Point defects in crystals that contain tin: change in volume per atom and distance to the site's neighbours

Calculations with MACE-MPA-0+D3(BJ) in MACE give the change in volume per atom and distance to the site's neighbours of the 9 point defects in crystals that contain tin listed here.

\begin{tabular}{lrrrr}
\hline
crystal & crystal structure & defect & change in volume (\%) & mean distance to neighbours (Å) \\
\hline
Mg4GeSnO8 & P3m1 & Ag-doped, cell of 28 atoms & 3.10 & 2.328 \\
Si5SnC6 & P3m1 & Al-doped, cell of 36 atoms & 0.78 & 2.001 \\
Cu2ZnSnS4 & Pmn2\_1 & As-doped, cell of 32 atoms & 0.69 & 2.400 \\
HfSnS4 & P3m1 & As-doped, cell of 24 atoms & 0.64 & 2.656 \\
SnO & Pmn2\_1 & 6.25\% Bi & -0.06 & 2.189 \\
SnSeS & Cm & Sb-doped, cell of 27 atoms & -0.16 & 2.908 \\
Cu2ZnSnSe4 & I-42m & Si-doped, cell of 32 atoms & -0.98 & 2.352 \\
Ba2SnO4 & I4/mmm & V-doped, cell of 35 atoms & -1.53 & 1.994 \\
HfSnO4 & Cmmm & Al-doped, +1.6\% biaxial strain in the (100) plane, cell of 24 atoms & -1.88 & 2.013 \\
\hline
\end{tabular}

There is no obvious connection here between the distance to the site's neighbours and the change in volume per atom. Of the crystals in the table, Ag-doped Mg4GeSnO8 has the largest change in volume per atom at 3.10 %, and Al-doped HfSnO4 has the smallest, at −1.88 %. For Al-doped Si5SnC6 the distance to the site's neighbours is 2.001 Å and for V-doped Ba2SnO4 it is 1.994 Å, almost the same. Their change in volume per atom, at 0.78 % and −1.53 %, is clearly different.